Below, the formation energies are listed for 11 crystals of space group P4/mmm. These values were obtained from calculations with PBE in VASP. The mean atomic mass is not a result of the calculations but follows directly from the formula.

```
crystal      formation energy (eV/atom)  mean atomic mass (u)
KYCr2O6                           -2.26                  32.8
Mg2TaAlO6                         -2.50                  35.3
Mg2HfSnO6                         -2.07                  44.2
Y2InPdSi4                         -0.36                  63.9
ZnGa2                              0.03                  68.3
Y4CrGa16Co2                       -0.47                  71.4
LaNbPb2O6                         -1.93                  74.2
PrMnGa3                           -0.38                  81.0
Ho2In8Co                          -0.30                 118.9
ZnPt5As                           -0.30                 159.4
InPt5As                           -0.33                 166.4
```

A tendency can be seen for the mean atomic mass to be higher where the formation energy is higher. Against this tendency, Y2InPdSi4 has a higher formation energy than LaNbPb2O6 (-0.36 eV/atom against -1.93 eV/atom) and still a lower mean atomic mass (63.9 u against 74.2 u). Likewise, ZnGa2 does not follow the tendency when set beside PrMnGa3. At 0.03 eV/atom, its formation energy is higher than the -0.38 eV/atom of PrMnGa3, while its mean atomic mass (68.3 u) is lower than that of PrMnGa3 (81.0 u).

Calculations of this kind do not show whether all of these crystals can be made, and some of them exist only on paper.